For 17 films with (11-20) faces, the electron affinity, ionisation energy and band gap were calculated with PBEsol in PySCF 2.15.1, and the results are collected in the table. All structures used here had previously been relaxed with PBE.

```
crystal,crystal structure,film,electron affinity (eV),ionisation energy (eV),band gap (eV)
CdHgS2(11-20),R3m,4.2 Å,4.093,5.8,1.691
Cd2SeS(11-20),R3m,6.4 Å,4.144,5.7,1.588
K5BrCl4(11-20),R-3m,9.1 Å,1.636,5.6,3.998
ZnTe(11-20),wurtzite,4.4 Å,2.774,5.6,2.820
CdTe(11-20),wurtzite,11.7 Å,3.914,5.3,1.423
Hg3TeSeS(11-20),P3m1,8.9 Å,4.483,5.2,0.713
InAlSb2(11-20),R3m,4.5 Å,3.841,5.0,1.185
AlBSbAs(11-20),R3m,7.8 Å,4.424,5.0,0.600
Al2SbAs(11-20),R3m,12.7 Å,4.202,4.9,0.665
GeSn2Te2Se(11-20),P3m1,4.3 Å,3.896,4.8,0.904
GeTe(11-20),R3m,8.4 Å,4.095,4.8,0.703
AlIn4Sb3As2(11-20),R3m,9.0 Å,4.010,4.8,0.753
Si3Sn(11-20),R3m,"6.1 Å, H-capped",3.289,4.7,1.413
Pb3SeS2(11-20),P-3m1,8.6 Å,3.449,4.7,1.241
Sn2Pb3Se3S2(11-20),R-3m,6.4 Å,4.103,4.3,0.243
SnPb2TeS2(11-20),P3m1,6.5 Å,3.811,4.3,0.480
La2Se2S(11-20),P-6m2,7.0 Å,2.801,3.3,0.542
```

As a rule, the crystals with the higher ionisation energy are also those whose band gap is larger. One counterexample is AlBSbAs(11-20), whose ionisation energy of 5.0 eV is higher than that of Si3Sn(11-20) (4.7 eV), although its band gap, 0.600 eV, is smaller than the 1.413 eV of Si3Sn(11-20). The band gap ranges from 0.243 eV for Sn2Pb3Se3S2(11-20) to 3.998 eV for K5BrCl4(11-20).